The table below holds maximum zone-centre phonon frequency without LO shift, minimum optical phonon frequency and formation energy for 10 crystals of space group P-4m2. All values were calculated with LDA using GPAW 26.7.0.

\begin{tabular}{lrrr}
\hline
crystal & max. phonon at Γ, no LO shift (cm⁻¹) & min. optical phonon at Γ (cm⁻¹) & formation energy (eV/atom) \\
\hline
MgHgSe2 & 288 & 37 & -0.718 \\
In2SbAs & 205 & 37 & -0.133 \\
SiGe2Sn & 377 & 57 & 0.062 \\
ZnBeS2 & 579 & 149 & -1.032 \\
InAlSb2 & 314 & 49 & -0.122 \\
SiGe2Pb & 358 & 51 & 0.204 \\
Be4Te3Se & 568 & 78 & -0.457 \\
GaAlAs2 & 374 & 83 & -0.389 \\
GeSiC2 & 799 & 286 & 0.072 \\
HfSiC2 & 759 & 215 & 0.043 \\
\hline
\end{tabular}

No clear relation between formation energy and maximum zone-centre phonon frequency without LO shift in this table. 4 crystals contain silicon. Their mean formation energy is 0.095 eV/atom, against -0.475 eV/atom for the rest.